## The volume per atom, density and band gap of crystals of space group R3m that contain sulfur, as calculated

For 13 crystals of space group R3m that contain sulfur, I calculated the volume per atom, density and band gap with PBE in VASP, and the results are in the table below. Only the mean atomic mass is not a result of the calculations, since it follows from the formula. Keep in mind that PBE tends to give band gaps smaller than those measured. Densities from PBE tend to be slightly too low, because the volumes it gives are usually slightly larger than measured.

| crystal | mean atomic mass (u) | volume per atom (Å³) | density (g/cm³) | band gap (eV) |
|---|---|---|---|---|
| Mg2TeS | 52 | 28.33 | 3.1 | 1.440 |
| NaBiSeS | 86 | 25.98 | 5.5 | 1.284 |
| NaAsSeS | 52 | 22.07 | 3.9 | 0.934 |
| NaSbSeS | 64 | 24.83 | 4.3 | 0.828 |
| Zn6PbS7 | 59 | 21.89 | 4.5 | 0.617 |
| Hf4SeS7 | 85 | 23.63 | 6.0 | 0.553 |
| Zn5Sn2SeS6 | 60 | 23.78 | 4.2 | 0.223 |
| Hg5Te4S | 155 | 34.84 | 7.4 | 0.000 |
| PtGe3Se3S | 85 | 20.63 | 6.9 | 0.000 |
| Re3MoTe4S4 | 108 | 22.15 | 8.1 | 0.000 |
| CrTlS2 | 80 | 22.05 | 6.0 | 0.000 |
| Co3Sn2SeS | 75 | 16.25 | 7.7 | 0.000 |
| InAuSeS | 106 | 21.42 | 8.2 | 0.000 |

Down the group, the band gap shows no steady trend: NaAsSeS 0.934 eV, NaSbSeS 0.828 eV, NaBiSeS 1.284 eV. On the whole, the band gap falls as the density rises in this table. NaBiSeS and Zn5Sn2SeS6 go the other way. The density is 5.5 g/cm³ for NaBiSeS and 4.2 g/cm³ for Zn5Sn2SeS6, so higher for NaBiSeS, but the band gap of NaBiSeS is larger, 1.284 eV against 0.223 eV.